The 7 selenium-doped crystals in the table below were treated with r2SCAN in VASP 6.6.1, and their calculated gap between filled and empty levels and maximum atomic spin moment are listed. Prior to these calculations, all structures were relaxed with PBEsol.

| crystal | crystal structure | defect | gap between filled and empty levels (eV) | max. spin moment of an atom (μB) |
|---|---|---|---|---|
| LiCl | rock salt | Se-doped, cell of 54 atoms | 0.0 | 0.460 |
| GaAgTe2 | I-42d | Se-doped, cell of 32 atoms | 0.2 | 0.230 |
| Ba2BrClF2 | P4mm | Se-doped, cell of 24 atoms | 0.8 | 0.503 |
| MgF2 | P4_2/mnm | Se-doped, −1% biaxial strain in the (001) plane, cell of 24 atoms | 1.0 | 0.529 |
| Rb2ICl | P4/mmm | Se-doped, cell of 32 atoms | 1.0 | 0.472 |
| MnS | R-3m | Se-doped, cell of 28 atoms | 1.4 | 4.273 |
| Mg3Br4F2 | I4/mmm | Se-doped, cell of 36 atoms | 1.5 | 0.503 |

Se-doped MnS shows the largest maximum atomic spin moment (4.273 μB) and Se-doped GaAgTe2 the smallest (0.230 μB). In general, the maximum atomic spin moment tends to be larger where the gap between filled and empty levels is larger. This tendency is not without exceptions. Se-doped Rb2ICl has a larger gap between filled and empty levels than Se-doped Ba2BrClF2 (1.0 eV against 0.8 eV), yet its maximum atomic spin moment is smaller (0.472 μB against 0.503 μB).